Crystals that contain zirconium and their calculated band gaps

We consider 11 crystals that contain zirconium. Their band gaps were calculated at the revPBE level with GPAW and are listed in the table. All structures used here were relaxed beforehand with PBE. The mean atomic mass in the table is not a result of the calculations but follows directly from the formula.

```
crystal             mean atomic mass (u)  band gap (eV)
ZrO2 (P4_2/nmc)                     41.1           4.06
ZrGeTe (P4/nmm)                     97.2           0.00
ZrTiPb2O6 (Imm2)                    64.9           2.46
Zr2Mo2Si3Ge (Pm)                    66.4           0.00
Ba2ZrTiO6 (P4/mmm)                  51.0           2.24
Ba2ZrFeO6 (Fm-3m)                   51.8           0.00
ZrHfN2 (P4/mmm)                     74.4           0.00
Zr2HfMoO8 (Pmm2)                    48.7           0.57
Zr3HfSe8 (P-4m2)                    90.3           0.39
ZrNiMoSi2 (I-4m2)                   60.4           0.00
NaYZr2O6 (Fm-3m)                    39.0           2.50
```

With almost equal band gaps (2.46 eV for ZrTiPb2O6, 2.50 eV for NaYZr2O6), the two crystals still differ distinctly in mean atomic mass: 64.9 u against 39.0 u. In general, the mean atomic mass is lower where the band gap is larger, with some exceptions. An example that departs from the trend is Zr3HfSe8. Its band gap of 0.39 eV lies above the 0.00 eV of Ba2ZrFeO6, yet its mean atomic mass is higher: 90.3 u against 51.8 u. The tendency likewise fails for ZrTiPb2O6 and Zr2HfMoO8. At 2.46 eV, the band gap of ZrTiPb2O6 is larger than the 0.57 eV of Zr2HfMoO8, while its mean atomic mass, at 64.9 u, is higher than that of Zr2HfMoO8 (48.7 u). A mean band gap of 1.97 eV is found for the 6 crystals that contain oxygen, compared with 0.08 eV for the rest.

Band gaps calculated with revPBE are usually smaller than measured ones.